Table of distance to the site's neighbours, maximum gap near the Fermi level and substitution energy, point defects in crystals that contain lanthanum

The table holds calculated distance to the site's neighbours, maximum gap near the Fermi level and substitution energy of 10 point defects in crystals that contain lanthanum. Method: PBEsol. Program: VASP.

```json
[
  {"crystal": "LaAlO3", "crystal structure": "Imma", "defect": "Bi-doped, cell of 40 atoms", "mean distance to neighbours (Å)": 2.680, "max. gap near the Fermi level (eV)": 4.00, "substitution energy (eV)": 6.320},
  {"crystal": "LaYAl2O6", "crystal structure": "Imm2", "defect": "Sc-doped, cell of 40 atoms", "mean distance to neighbours (Å)": 2.591, "max. gap near the Fermi level (eV)": 3.81, "substitution energy (eV)": 1.177},
  {"crystal": "La2O3", "crystal structure": "P-3m1", "defect": "Zr-doped, cell of 30 atoms", "mean distance to neighbours (Å)": 2.256, "max. gap near the Fermi level (eV)": 3.59, "substitution energy (eV)": 1.913},
  {"crystal": "CaLaAlO4", "crystal structure": "I4mm", "defect": "Zn-doped, cell of 35 atoms", "mean distance to neighbours (Å)": 1.951, "max. gap near the Fermi level (eV)": 2.92, "substitution energy (eV)": 6.427},
  {"crystal": "NaLaZr2O6", "crystal structure": "Imm2", "defect": "N-doped, cell of 30 atoms", "mean distance to neighbours (Å)": 2.136, "max. gap near the Fermi level (eV)": 2.36, "substitution energy (eV)": 5.410},
  {"crystal": "LaTaO4", "crystal structure": "P2_1/c", "defect": "Mo-doped, cell of 24 atoms", "mean distance to neighbours (Å)": 1.972, "max. gap near the Fermi level (eV)": 2.22, "substitution energy (eV)": 3.822},
  {"crystal": "LaTiNO2", "crystal structure": "I2_12_12_1", "defect": "Zr-doped, cell of 30 atoms", "mean distance to neighbours (Å)": 2.159, "max. gap near the Fermi level (eV)": 1.57, "substitution energy (eV)": 1.576},
  {"crystal": "LaScTa2O8", "crystal structure": "Cm", "defect": "P-doped, cell of 24 atoms", "mean distance to neighbours (Å)": 2.530, "max. gap near the Fermi level (eV)": 1.42, "substitution energy (eV)": 6.056},
  {"crystal": "KLaTi2O6", "crystal structure": "P4/mmm", "defect": "N-doped, cell of 40 atoms", "mean distance to neighbours (Å)": 1.921, "max. gap near the Fermi level (eV)": 1.41, "substitution energy (eV)": 5.420},
  {"crystal": "LaCO", "crystal structure": "C2/m", "defect": "As-doped, cell of 24 atoms", "mean distance to neighbours (Å)": 1.751, "max. gap near the Fermi level (eV)": 1.29, "substitution energy (eV)": 1.900}
]
```

- Bi-doped LaAlO3 has the largest distance to the site's neighbours in the table, 2.680 Å. The smallest distance to the site's neighbours belongs to As-doped LaCO, with 1.751 Å.
- Crystals with a larger maximum gap near the Fermi level mostly have a larger distance to the site's neighbours as well.
- Zn-doped CaLaAlO4 does not follow this. Its maximum gap near the Fermi level is larger than that of P-doped LaScTa2O8, 2.92 eV against 1.42 eV. Yet its distance to the site's neighbours is smaller: 1.951 Å against 2.530 Å.

We consider neutral defects only. The reference for exchanged atoms is the pure elements.